For 6 point defects in crystals that contain carbon, the maximum shift of a host atom and gap between filled and empty levels were calculated in CP2K at the LDA level and are listed in the table.

```
crystal,crystal structure,defect,max. shift of a host atom (Å),gap between filled and empty levels (eV)
SiC,P6_3mc,"C vacancy (site 2 of 2), cell of 31 atoms",0.09,0.000
SnGeSiC,P3m1,"Si vacancy (next to 1 C), cell of 31 atoms",0.15,0.000
CaCN2,R-3m,"Cu interstitial, cell of 33 atoms",0.15,0.000
C,R-3m,"O interstitial, cell of 33 atoms",0.17,0.274
Si4SnC5,P3m1,"Sn-on-Si antisite (site 4 of 4), cell of 30 atoms",0.18,0.789
Si2C3,I-4m2,"C vacancy (site 4 of 4), cell of 49 atoms",0.22,0.784
```

There is a general tendency for the gap between filled and empty levels to be larger in crystals where the maximum shift of a host atom is larger. Compare the C vacancy in Si2C3 and the Sn-on-Si antisite in Si4SnC5: the maximum shift of a host atom of the C vacancy in Si2C3 is larger (0.22 Å against 0.18 Å), while its gap between filled and empty levels of 0.784 eV is smaller than the 0.789 eV of the Sn-on-Si antisite in Si4SnC5.